**Calculated distance to the site's neighbours and density of states near the Fermi level for cadmium-doped crystals**

We run r2SCAN+rVV10 calculations in the unnamed code on 10 cadmium-doped crystals and collect their distance to the site's neighbours and density of states near the Fermi level in the table below.

| crystal | crystal structure | defect | mean distance to neighbours (Å) | DOS within 0.4 eV of the Fermi level (states/eV per atom) |
|---|---|---|---|---|
| SnO | P4/nmm | Cd-doped, cell of 32 atoms | 2.3131 | 0.041 |
| Al6Ni2CuPt | P3m1 | Cd-doped, cell of 30 atoms | 2.5715 | 0.239 |
| Ti2Al2NiCu2Ir | P-4m2 | Cd-doped, cell of 32 atoms | 2.6633 | 0.515 |
| AlAs | NiAs type | Cd-doped, cell of 48 atoms | 2.7473 | 0.235 |
| CaAl2 | cubic Laves | Cd-doped, cell of 48 atoms | 2.8606 | 0.473 |
| Al8NiCuMo2 | P4/mmm | Cd-doped, cell of 24 atoms | 2.8635 | 0.211 |
| TiAl | P4/mmm | Cd-doped, cell of 32 atoms | 2.8818 | 0.833 |
| ZrAg5 | P4/mmm | Cd-doped, cell of 24 atoms | 2.9745 | 0.475 |
| Ta2Si | I4/mcm | Cd-doped, cell of 24 atoms | 3.0355 | 0.515 |
| Li7Pb2 | Cmmm | Cd-doped, cell of 36 atoms | 3.0608 | 0.192 |

Cd-doped Li7Pb2 has the largest distance to the site's neighbours in the table, 3.0608 Å, and Cd-doped SnO has the smallest, 2.3131 Å. Sorting by distance to the site's neighbours doesn't sort the crystals by density of states near the Fermi level in any clear way. With 2.8606 Å for Cd-doped CaAl2 and 2.8818 Å for Cd-doped TiAl, the distance to the site's neighbours barely differs, yet we get 0.473 states/eV per atom and 0.833 states/eV per atom for the density of states near the Fermi level.